Net spin moment per atom, degree of spin polarisation near the Fermi level and elastic constant C12 of crystals of three elements

Below, 8 crystals of three elements are compared by their net spin moment per atom, degree of spin polarisation near the Fermi level and elastic constant C12. Every entry is a calculated result, obtained with PBE in VASP.

| crystal | structure | net moment per atom (μB) | degree of spin polarisation (%) | C12 (GPa) |
|---|---|---|---|---|
| MnTlNi2 | Heusler | 1.07 | 33 | 123 |
| GaFe3C | Pm-3m | 0.64 | 54 | 117 |
| MnAg2Sn | Heusler | 1.05 | 35 | 81 |
| AlCoCu | half-Heusler | 0.20 | 40 | 97 |
| TiAl2Pt | Heusler | 0.53 | 64 | 120 |
| AlFe2Mo | Heusler | 0.21 | 85 | 209 |
| Mn6FePd | Pm-3 | 0.62 | 10 | 141 |
| AlCoCu | P3m1 | 0.37 | 49 | 103 |

The elastic constant C12 does not follow the degree of spin polarisation near the Fermi level in any evident way. Among the 3 entries that contain iron, the mean elastic constant C12 is 156 GPa. Among the other entries, it is 105 GPa. The elastic constant C12 ranges from 81 GPa for MnAg2Sn to 209 GPa for AlFe2Mo.